The table below lists the calculated formation energy, bulk modulus and lattice parameter a of 7 crystals of space group Im-3m that contain magnesium, obtained with PBEsol in Quantum ESPRESSO.

| crystal | formation energy (eV/atom) | bulk modulus (GPa) | a (Å) |
|---|---|---|---|
| LiMg7 | 0.001 | 34.1 | 7.053 |
| Mg4Tl3Ag | -0.081 | 46.1 | 7.046 |
| Li3Mg5 | -0.047 | 29.1 | 6.914 |
| Mg4TlAg3 | -0.179 | 64.1 | 6.710 |
| MgCd3Ag4 | -0.129 | 93.7 | 6.599 |
| Mg3CdAg4 | -0.216 | 80.0 | 6.574 |
| Mg4AuRh3 | -0.478 | 121.7 | 6.226 |

Looking down the table, the crystals with a larger lattice parameter a mostly show a higher formation energy as well. Mg4Tl3Ag does not fit this tendency: its lattice parameter a is larger than that of Li3Mg5 (7.046 Å against 6.914 Å), yet its formation energy is lower (-0.081 eV/atom against -0.047 eV/atom). Of all entries, LiMg7 shows the highest formation energy, 0.001 eV/atom, and Mg4AuRh3 the lowest, -0.478 eV/atom.